Computed exciton binding energies of crystals that contain magnesium

Calculations with HSE06+BSE in VASP 6.6.1 supplied the exciton binding energies shown here for 11 crystals that contain magnesium. Prior to these calculations, HSE06 was used to relax the structures. Only the formula is needed for the mean atomic mass, so it is not a result of the calculations.

```json
[
  {"crystal": "MgCN2 (R-3m)", "mean atomic mass (u)": 16.1, "binding energy of the lowest direct exciton (eV)": 1.395},
  {"crystal": "MgCN2 (I-42d)", "mean atomic mass (u)": 16.1, "binding energy of the lowest direct exciton (eV)": 1.410},
  {"crystal": "Mg2C3 (Pnnm)", "mean atomic mass (u)": 16.9, "binding energy of the lowest direct exciton (eV)": 0.680},
  {"crystal": "MgSiO3 (Cmcm)", "mean atomic mass (u)": 20.1, "binding energy of the lowest direct exciton (eV)": 0.508},
  {"crystal": "MgO (wurtzite)", "mean atomic mass (u)": 20.2, "binding energy of the lowest direct exciton (eV)": 0.669},
  {"crystal": "Mg2PN3 (Cmc2_1)", "mean atomic mass (u)": 20.3, "binding energy of the lowest direct exciton (eV)": 0.597},
  {"crystal": "Mg5ZnO6 (P-6m2)", "mean atomic mass (u)": 23.6, "binding energy of the lowest direct exciton (eV)": 0.812},
  {"crystal": "MgVO2 (C2/m)", "mean atomic mass (u)": 26.8, "binding energy of the lowest direct exciton (eV)": 2.735},
  {"crystal": "Mg5CdO6 (P-6m2)", "mean atomic mass (u)": 27.5, "binding energy of the lowest direct exciton (eV)": 0.689},
  {"crystal": "MgZrO3 (R-3)", "mean atomic mass (u)": 32.7, "binding energy of the lowest direct exciton (eV)": 1.139},
  {"crystal": "MgHfO3 (R-3)", "mean atomic mass (u)": 50.2, "binding energy of the lowest direct exciton (eV)": 0.997}
]
```

Among all entries, MgVO2 shows the largest exciton binding energy (2.735 eV) and MgSiO3 the smallest (0.508 eV). Here, mean atomic mass and exciton binding energy show no consistent connection.